Values of density of states near the Fermi level, volume per atom and density for 17 crystals of space group Cmmm that contain carbon are given below. They were computed with VASP 6.6.1 using PBE. The mean atomic mass is not a calculated result. It follows from the chemical formula.

| crystal | DOS within 0.2 eV of the Fermi level (states/eV per atom) | mean atomic mass (u) | volume per atom (Å³) | density (g/cm³) |
|---|---|---|---|---|
| V4CN3 | 0.78 | 32.23 | 8.827 | 6.06 |
| NbV3C4 | 0.51 | 36.72 | 9.604 | 6.35 |
| Zr4CN3 | 0.29 | 52.37 | 12.378 | 7.02 |
| Nb4CN3 | 0.41 | 53.21 | 10.955 | 8.07 |
| TaV3C4 | 0.50 | 47.73 | 9.620 | 8.24 |
| HfTiC2 | 0.26 | 62.59 | 12.130 | 8.57 |
| HfTiC | 0.60 | 79.46 | 14.790 | 8.92 |
| TaNb3C4 | 0.35 | 63.46 | 11.255 | 9.36 |
| TaMo3C4 | 0.55 | 64.61 | 10.634 | 10.09 |
| HfTaNb2C4 | 0.33 | 74.16 | 11.534 | 10.68 |
| TaRu3C4 | 0.65 | 66.53 | 10.301 | 10.72 |
| Hf3TiC4 | 0.14 | 78.92 | 11.999 | 10.92 |
| Ta3VC4 | 0.38 | 80.23 | 10.753 | 12.39 |
| ZrTa2WC4 | 0.31 | 85.63 | 11.392 | 12.48 |
| Ta3NbC4 | 0.34 | 85.47 | 11.240 | 12.63 |
| Hf4CN3 | 0.27 | 96.00 | 11.889 | 13.41 |
| Ta4CN3 | 0.35 | 97.23 | 10.965 | 14.72 |

Density of states near the Fermi level and volume per atom tend to move in opposite directions across the table. One exception: density of states near the Fermi level is 0.60 states/eV per atom for HfTiC and 0.34 states/eV per atom for Ta3NbC4, while volume per atom is 14.790 Å³ for HfTiC and 11.240 Å³ for Ta3NbC4, so the volume per atom of HfTiC is larger despite its higher density of states near the Fermi level. Series with one element changing down a group: V4CN3 0.78 states/eV per atom, Nb4CN3 0.41 states/eV per atom, Ta4CN3 0.35 states/eV per atom. Density of states near the Fermi level falls monotonically. The 4 crystals that contain vanadium have a mean density of states near the Fermi level of 0.54 states/eV per atom. For the others, the mean is 0.37 states/eV per atom. Density of states near the Fermi level ranges from 0.14 states/eV per atom for Hf3TiC4 to 0.78 states/eV per atom for V4CN3.